**Calculated Young's modulus, volume per atom and elastic constant C12 for crystals of two elements**

This table holds calculated values of the Young's modulus, volume per atom and elastic constant C12 for 16 crystals of two elements. The calculations were done in SIESTA at the vdW-DF-C09 level.

| crystal | Young's modulus (GPa) | volume per atom (Å³) | C12 (GPa) |
|---|---|---|---|
| CaCl2 (R-3m) | 28.85 | 26.16 | 18.24 |
| MgCl2 (CdI2 type) | 40.65 | 21.91 | 18.85 |
| LiLa (CsCl type) | 33.75 | 27.65 | 23.03 |
| ZnCl2 (R-3m) | 47.12 | 20.49 | 28.32 |
| ZrS2 (CdI2 type) | 76.57 | 21.74 | 29.25 |
| SnS2 (CdI2 type) | 64.94 | 22.50 | 34.28 |
| WS3 (ReO3 type) | 115.47 | 25.20 | 36.34 |
| SiSn (zinc blende) | 86.44 | 27.64 | 38.79 |
| LaCu (CsCl type) | 36.84 | 22.39 | 50.28 |
| PdPb2 (I4/mmm) | 36.10 | 23.90 | 53.98 |
| AlP (wurtzite) | 109.09 | 20.88 | 58.12 |
| LaAg (CsCl type) | 37.88 | 25.72 | 63.73 |
| HfCd2 (cubic Laves) | 139.14 | 20.23 | 77.45 |
| RuO2 (Pa-3) | 416.25 | 9.40 | 223.24 |
| IrO2 (Pa-3) | 390.47 | 9.61 | 250.06 |
| AlN (P-6m2) | 95.24 | 11.33 | 319.32 |

There is a general tendency for the Young's modulus to be lower in crystals whose volume per atom is larger. Compare WS3 with ZnCl2. Although the volume per atom of WS3 (25.20 Å³) is larger than that of ZnCl2 (20.49 Å³), the Young's modulus of WS3 (115.47 GPa) is higher than that of ZnCl2 (47.12 GPa).